### Lattice parameter c, mean nearest-neighbour distance and density across crystals of the WC type

This section reports the lattice parameter c, mean nearest-neighbour distance and density of 18 crystals of the WC type. The values were computed at the SevenNet-0 level using SevenNet 0.13.0.

```
crystal,c (Å),mean nearest-neighbour distance (Å),density (g/cm³)
TaP,3.343,2.5412,11.06
NbRu,4.383,2.7668,9.92
CrN,2.596,2.0209,6.77
NiCu,4.134,2.5031,9.05
NbNi,4.503,2.7466,8.56
CuRu,4.245,2.6294,10.29
ZrAl,4.760,2.9876,4.87
MnCo,4.101,2.4191,9.10
FePt,4.250,2.6600,14.74
ZrHf,5.132,3.1679,9.74
InNi,3.899,2.6506,8.82
CuIr,4.294,2.6536,15.66
HfN,2.883,2.2974,13.34
WN,2.910,2.2063,15.80
RuMo,4.441,2.7418,10.96
AgAu,4.787,2.9383,14.01
WP,3.192,2.4681,12.13
NiPd,4.211,2.6228,10.25
```

The mean nearest-neighbour distance ranges from 2.0209 Å for CrN to 3.1679 Å for ZrHf. In general, the mean nearest-neighbour distance rises with the lattice parameter c, though not in every case. The tendency does not hold for NiCu and InNi: NiCu has the larger lattice parameter c, 4.134 Å against 3.899 Å, but a smaller mean nearest-neighbour distance, 2.5031 Å against 2.6506 Å. MnCo and TaP form a second exception. MnCo has the larger lattice parameter c of the two, at 4.101 Å against 3.343 Å. Its mean nearest-neighbour distance, however, is smaller than that of TaP, at 2.4191 Å against 2.5412 Å.